Poisson's ratio, bulk modulus and mean nearest-neighbour distance of crystals of two elements

The table below contains 15 crystals of two elements. For each of them it gives the Poisson's ratio, bulk modulus and mean nearest-neighbour distance, which were calculated with PET-OMat-S using UPET 0.3.1.

```
crystal,Poisson's ratio,bulk modulus (GPa),mean nearest-neighbour distance (Å)
CoOs5 (R32),0.264,346,2.6629
NbO2 (rutile),0.321,231,2.0436
Co7Ir (P-6m2),0.266,183,2.4712
Fe4Ni (I4/m),0.325,158,2.4626
Cu8Ru (I4/mmm),0.355,154,2.5524
CoRh (WC type),0.196,141,2.5867
TbO (rock salt),0.238,121,2.4240
HfSe2 (Pca2_1),0.305,77,2.6548
Co3Pb2 (R-3m),0.328,67,2.5773
GeSb (rock salt),0.366,66,2.9146
Hg2Pd (P4/mmm),0.355,62,2.8423
ErSc (WC type),0.237,43,3.3431
NaIn3 (Fm-3m),0.439,33,3.2660
Li3Sc (Cu3Au type),0.346,21,3.1101
Sr7Mg (P-6m2),0.326,12,4.0908
```

In most cases, a crystal whose bulk modulus is higher has a mean nearest-neighbour distance that is smaller, although there are exceptions. Not every pair follows the trend. CoOs5, whose bulk modulus is higher than that of TbO (346 GPa versus 121 GPa), has a mean nearest-neighbour distance of 2.6629 Å, which is larger than the 2.4240 Å found for TbO. Of all crystals in the table, CoOs5 has the highest bulk modulus (346 GPa) and Sr7Mg the lowest (12 GPa).